## Computed band gaps for crystals of space group R32

Calculated values of the band gaps are reported for 7 crystals of space group R32. GPAW was used throughout, with SCAN as the method. The crystal structures had been relaxed beforehand with PBE. The mean atomic mass in the table is not a result of the calculations but follows directly from the chemical formula.

| crystal | mean atomic mass (u) | band gap (eV) |
|---|---|---|
| AlInSe3 | 75.74 | 0.4 |
| AlGaSe3 | 66.72 | 0.2 |
| AlInO3 | 37.96 | 2.9 |
| LaIn3B4O12 | 35.93 | 3.7 |
| LaY3B4O12 | 32.04 | 4.9 |
| LaGa3B4O12 | 29.17 | 4.8 |
| MgGeO3 | 28.99 | 3.3 |

On the whole, crystals with a higher mean atomic mass are found to have a smaller band gap. This tendency does not hold for LaY3B4O12 and MgGeO3. Although LaY3B4O12 has the higher mean atomic mass of the two (32.04 u against 28.99 u), its band gap, 4.9 eV, is larger than that of MgGeO3, 3.3 eV. A mean band gap of 1.2 eV is obtained for the 3 crystals that contain aluminium, and one of 4.2 eV for the remaining crystals.